### Maximum shift of a host atom and defect formation energy for a set of point defects in crystals that contain carbon

For 13 point defects in crystals that contain carbon, the maximum shift of a host atom and defect formation energy were calculated with PET-MAD-S 1.6 using UPET. The results are given below.

```
crystal     crystal structure                                                      defect  max. shift of a host atom (Å)  defect formation energy (eV)
HfTaC2                 P4/mmm                         Hf-on-Ta antisite, cell of 32 atoms                            0.0                        -0.954
NbVC                     P3m1                            B interstitial, cell of 28 atoms                            0.2                        -0.771
Ta3NbC4                  Pmmm           Nb-on-Ta antisite (site 1 of 2), cell of 32 atoms                            0.0                         0.034
LaB5C                    P4mm                                 C vacancy, cell of 55 atoms                            0.3                         0.331
NbSiC2                   P3m1                   C vacancy (site 4 of 6), cell of 47 atoms                            0.2                         0.686
TaAl2C2              P6_3/mmc                            B interstitial, cell of 41 atoms                            0.2                         1.238
Ti2CN                    R-3m                            H interstitial, cell of 29 atoms                            0.1                         1.357
TaC                      P3m1                           Ta interstitial, cell of 31 atoms                            0.4                         2.895
HfTa2Mo2C5               C2/m                            C interstitial, cell of 31 atoms                            0.4                         3.759
HfSi4C5                   I-4  Si-on-C antisite (next to 1 Hf and 3 Si), cell of 40 atoms                            0.5                         4.099
WSiC2                     R3m                                Si vacancy, cell of 27 atoms                            0.3                         4.131
Ti6CN5                   C2/m                            C interstitial, cell of 25 atoms                            0.6                         5.578
W2C                      Pbcn                            W interstitial, cell of 25 atoms                            0.7                         7.810
```

Crystals with a larger maximum shift of a host atom tend to have a higher defect formation energy. The C vacancy in LaB5C and the H interstitial in Ti2CN run against this tendency: the C vacancy in LaB5C has the larger maximum shift of a host atom (0.3 Å against 0.1 Å), yet its defect formation energy is lower (0.331 eV against 1.357 eV).

The mean defect formation energy is -0.017 eV among the 3 crystals that contain niobium and 3.024 eV among the others. The W interstitial in W2C shows the highest defect formation energy, 7.810 eV, while the Hf-on-Ta antisite in HfTaC2 shows the lowest defect formation energy, -0.954 eV. Defect energies are for neutral defects, with atoms exchanged with the pure elements.